# Crystals that contain silicon: mean nearest-neighbour distance and density

For 16 crystals that contain silicon, mean nearest-neighbour distance and density were computed with MACE at the MACE-MPA-0 level and are collected below.

```
crystal	structure	mean nearest-neighbour distance (Å)	density (g/cm³)
SiC7	P-43m	1.63	3.4
TiSi3O8	R-3m	1.63	1.9
Ti2SiGeN4O2	P1	1.76	3.1
Na2MgSi2O6	R-3	1.79	2.7
Na2MgSiO4	Pc	1.86	2.6
Al2SiSnO6	R3	1.89	4.8
Mg2SiSnN4	I-42m	1.90	4.2
Ti3Pt3Si2Ge	P-62m	2.51	10.3
CeFeSi	P4/nmm	2.53	6.9
PtIrRu3Si5	P4mm	2.55	10.5
TiVSi2	Pmmm	2.56	4.7
Ti3WSi4	Pmmm	2.56	6.3
MoSi2	I4/mmm	2.61	6.2
YMn6SiGe2Sn3	P-6m2	2.64	7.5
SrAuSi3	I4mm	2.68	6.2
ZrNbSiGe	Pmmm	2.68	6.8
```

In general, density and mean nearest-neighbour distance rise together in this set. This does not hold for Ti3Pt3Si2Ge and SrAuSi3: Ti3Pt3Si2Ge has the higher density (10.3 g/cm³ against 6.2 g/cm³), but its mean nearest-neighbour distance is smaller (2.51 Å against 2.68 Å). The trend is also broken by PtIrRu3Si5, whose density (10.5 g/cm³) is higher than that of ZrNbSiGe (6.8 g/cm³) but whose mean nearest-neighbour distance (2.55 Å) is smaller than the 2.68 Å found for ZrNbSiGe. On average, density is 3.0 g/cm³ for the 5 crystals that contain oxygen and 6.6 g/cm³ for the rest.